### Computed band gap, volume per atom and density of crystals of space group Cmc2_1 that contain oxygen

We calculated band gap, volume per atom and density for 12 crystals of space group Cmc2_1 that contain oxygen. The method was r2SCAN and the program was VASP. The results are collected in the table below. The mean atomic mass is not a calculated result. It follows directly from the formula of each crystal.

```
crystal	mean atomic mass (u)	band gap (eV)	volume per atom (Å³)	density (g/cm³)
TaInO4	60.0	2.89	12.970	7.7
In4CO4	59.5	1.46	18.569	5.3
Zn2CdO3	48.5	0.66	13.210	6.1
LaY2AlO6	44.0	5.02	13.829	5.3
Sr2Nb2O7	43.0	3.17	13.904	5.1
Y3ScO6	40.8	4.28	13.507	5.0
Ga4CO4	39.4	3.20	13.667	4.8
Y3AlO6	39.0	5.09	13.050	5.0
Li2GeO3	22.4	4.46	10.525	3.5
Al4CO4	20.4	4.36	12.357	2.7
Al2O3	20.4	4.96	13.135	2.6
B2O3	13.9	9.30	7.486	3.1
```

Of all the crystals here, TaInO4 has the highest density, with 7.7 g/cm³. The lowest density is found for Al2O3, with 2.6 g/cm³. Most crystals with a higher density also have a higher mean atomic mass. This is a tendency, not a strict rule. The tendency does not hold everywhere. Take B2O3 and Al2O3. The density of B2O3 is 3.1 g/cm³ and that of Al2O3 is 2.6 g/cm³, so B2O3 has the higher density. Even so, the mean atomic mass of B2O3 is lower than that of Al2O3, 13.9 u compared with 20.4 u. The atoms of Al2O3 are heavier than those of B2O3, yet Al2O3 is the less dense of the two. The reason is that they take up more room, 13.135 Å³ per atom against 7.486 Å³. Density is the mean atomic mass divided by the volume per atom, so the extra room more than makes up for the heavier atoms.